**Results on minimum direct gap and ionisation energy for films with (001) faces**

The table below lists the minimum direct gap and ionisation energy of 13 films with (001) faces, as calculated with WC in GPAW 26.7.0. Structural relaxation had been carried out in advance with PBE, and the resulting geometries were used as given.

<table>
<tr><th>crystal</th><th>crystal structure</th><th>film</th><th>minimum direct gap (eV)</th><th>ionisation energy (eV)</th></tr>
<tr><td>Si(001)</td><td>diamond</td><td>13.7 Å, H-capped</td><td>0.94</td><td>4.9</td></tr>
<tr><td>TaAlO4(001)</td><td>C2/m</td><td>18.6 Å</td><td>3.87</td><td>6.9</td></tr>
<tr><td>MgTi2O5(001)</td><td>Cmcm</td><td>5.1 Å</td><td>2.96</td><td>6.1</td></tr>
<tr><td>BiS2(001)</td><td>C2/m</td><td>22.0 Å</td><td>1.27</td><td>4.9</td></tr>
<tr><td>HfTiO4(001)</td><td>P2_1/c</td><td>10.4 Å</td><td>2.53</td><td>6.6</td></tr>
<tr><td>MgSiO3(001)</td><td>–</td><td>7 Å, O at the surface</td><td>3.29</td><td>6.7</td></tr>
<tr><td>SiO2(001)</td><td>P4_12_12</td><td>8.9 Å</td><td>4.01</td><td>7.9</td></tr>
<tr><td>PbSe(001)</td><td>rock salt</td><td>9.3 Å</td><td>0.73</td><td>4.6</td></tr>
<tr><td>LiAlO2(001)</td><td>P4_12_12</td><td>4.7 Å</td><td>3.52</td><td>6.1</td></tr>
<tr><td>MgF2(001)</td><td>rutile</td><td>7.7 Å</td><td>6.06</td><td>7.8</td></tr>
<tr><td>KNaSe(001)</td><td>Pnma</td><td>8.8 Å</td><td>1.82</td><td>3.3</td></tr>
<tr><td>Mg3Si3S2O7(001)</td><td>–</td><td>7 Å, S at the surface</td><td>1.71</td><td>6.0</td></tr>
<tr><td>TiO2(001)</td><td>–</td><td>7 Å, O at the surface</td><td>1.73</td><td>6.3</td></tr>
</table>

The highest ionisation energy in the table belongs to SiO2(001) (7.9 eV), the lowest to KNaSe(001) (3.3 eV). In general, the larger the minimum direct gap, the higher the ionisation energy, with some exceptions.

This does not hold for LiAlO2(001) and HfTiO4(001). The minimum direct gap is 3.52 eV for LiAlO2(001) and 2.53 eV for HfTiO4(001), while the ionisation energy is 6.1 eV and 6.6 eV, so the ionisation energy of LiAlO2(001) is lower. Likewise, KNaSe(001) has a larger minimum direct gap than Si(001) (1.82 eV and 0.94 eV, respectively), while the ionisation energy of KNaSe(001), 3.3 eV, is lower than the value of 4.9 eV found for Si(001). Taking separately the 8 crystals that contain oxygen, one obtains a mean ionisation energy of 6.6 eV. The other crystals give a mean of 5.1 eV.